Here are 16 crystals of four elements, each with its mean nearest-neighbour distance and longitudinal speed of sound as calculated by PET-OMAD-S+D3(BJ). The calculations were run in UPET 0.3.1.

| crystal | structure | mean nearest-neighbour distance (Å) | longitudinal speed of sound (km/s) |
|---|---|---|---|
| ScGa2In3P6 | Cm | 2.4124 | 4.91 |
| Y2ScAlN4 | Cm | 2.1378 | 7.99 |
| Mg2Cd2Te3Se | Fmm2 | 2.6430 | 3.42 |
| Sc2Al3GaN6 | Amm2 | 2.0097 | 9.89 |
| ScAl2GaN4 | R-3m | 2.0651 | 9.55 |
| Y2Al2Ga3N7 | R3m | 2.1424 | 7.63 |
| SiGe4SnN8 | Pm | 1.8175 | 6.70 |
| YSc2Al2N5 | Cm | 2.0879 | 9.05 |
| Mg2Cd3Hg3S8 | P222 | 2.4537 | 3.92 |
| Y2Al3GaN6 | P3m1 | 2.1315 | 8.20 |
| MgZnSi2S6 | P1 | 2.1408 | 4.66 |
| ScAl3B4N8 | Pm | 1.6382 | 10.40 |
| Mg3ZnCd4Te8 | I-4m2 | 2.7098 | 3.36 |
| Sc2Al3GaN6 | Cm | 2.0389 | 9.79 |
| Zn2BeSeS2 | I-4m2 | 2.2288 | 5.47 |
| Ba2TiSnO6 | Fm-3m | 2.1464 | 6.68 |

There is a general tendency in the table for a higher longitudinal speed of sound to go along with a smaller mean nearest-neighbour distance. The tendency does not hold everywhere. Compared with SiGe4SnN8, YSc2Al2N5 has a higher longitudinal speed of sound (9.05 km/s against 6.70 km/s) but a larger mean nearest-neighbour distance (2.0879 Å against 1.8175 Å). Of all the crystals in the table, ScAl3B4N8 has the highest longitudinal speed of sound, at 10.40 km/s, and Mg3ZnCd4Te8 has the lowest, at 3.36 km/s. On average, the longitudinal speed of sound is 3.57 km/s for the 3 crystals that contain cadmium and 7.76 km/s for the remaining ones.